For 9 crystals that contain germanium, the band gap and effective electron mass were calculated in Quantum ESPRESSO at the PBE level and are listed below.

| crystal | structure | band gap (eV) | electron mass (mₑ) |
|---|---|---|---|
| Sc2TiGeO7 | Cmc2_1 | 3.09 | 2.4 |
| Zr6HfGeO16 | C2 | 4.12 | 1.6 |
| ZrTi2GeO8 | P2 | 2.69 | 1.1 |
| Al2SiGeO7 | Cm | 3.51 | 0.5 |
| Hf2SiGeO8 | Immm | 1.60 | 0.4 |
| Si3Ge3N8 | Cc | 3.24 | 0.4 |
| K2GeBr6 | Fm-3m | 0.62 | 0.3 |
| SiGe | P2_1/m | 0.53 | 0.3 |
| Ba3Al3Si2GeH3 | R3 | 0.76 | 0.3 |

Effective electron mass and band gap tend to rise together here, with some exceptions. Compare Sc2TiGeO7 with Al2SiGeO7. The effective electron mass of Sc2TiGeO7 is larger (2.4 mₑ against 0.5 mₑ), yet its band gap (3.09 eV) is smaller than that of Al2SiGeO7 (3.51 eV). Of all entries, Zr6HfGeO16 has the largest band gap at 4.12 eV, while SiGe has the smallest at 0.53 eV. Splitting the table, the 5 crystals that contain oxygen average 3.00 eV in band gap, while the remaining ones average 1.29 eV. With PBE, calculated band gaps tend to come out smaller than measured values.